The table below lists the minimum optical phonon frequency, mean nearest-neighbour distance, formation energy and maximum zone-centre phonon frequency without LO shift of 6 crystals of space group Imm2, as calculated with PET-OMat-S in UPET 0.3.1.

| crystal | min. optical phonon at Γ (cm⁻¹) | mean nearest-neighbour distance (Å) | formation energy (eV/atom) | max. phonon at Γ, no LO shift (cm⁻¹) |
|---|---|---|---|---|
| ZrHfNb3N5 | -155 | 2.226 | -1.30 | 565 |
| ZrCrMoN3 | -265 | 1.963 | -0.70 | 835 |
| Ta5MoC3N3 | 120 | 2.093 | -0.67 | 755 |
| Al2CuAg | 90 | 2.653 | -0.07 | 318 |
| NbSi2Ge2C | 64 | 2.182 | 0.27 | 784 |
| CoCuAg | 128 | 2.587 | 0.34 | 220 |

A larger mean nearest-neighbour distance is generally accompanied by a lower maximum zone-centre phonon frequency without LO shift in this table. Consider, as a counterexample, Al2CuAg and CoCuAg. The mean nearest-neighbour distance is 2.653 Å for Al2CuAg and 2.587 Å for CoCuAg, whereas the maximum zone-centre phonon frequency without LO shift is 318 cm⁻¹ and 220 cm⁻¹, so the maximum zone-centre phonon frequency without LO shift of Al2CuAg is higher despite its larger mean nearest-neighbour distance. For the 3 crystals that contain nitrogen, the mean maximum zone-centre phonon frequency without LO shift amounts to 718 cm⁻¹, compared with 441 cm⁻¹ for the remainder of the table. Of the crystals in the table, ZrCrMoN3 has the highest maximum zone-centre phonon frequency without LO shift, at 835 cm⁻¹, and CoCuAg the lowest, at 220 cm⁻¹. In the table above, a negative frequency denotes an imaginary frequency. Its presence indicates that the structure is not stable in this form. Whether each of these crystals can be made is not settled by calculations of this kind. Some of them exist only on paper.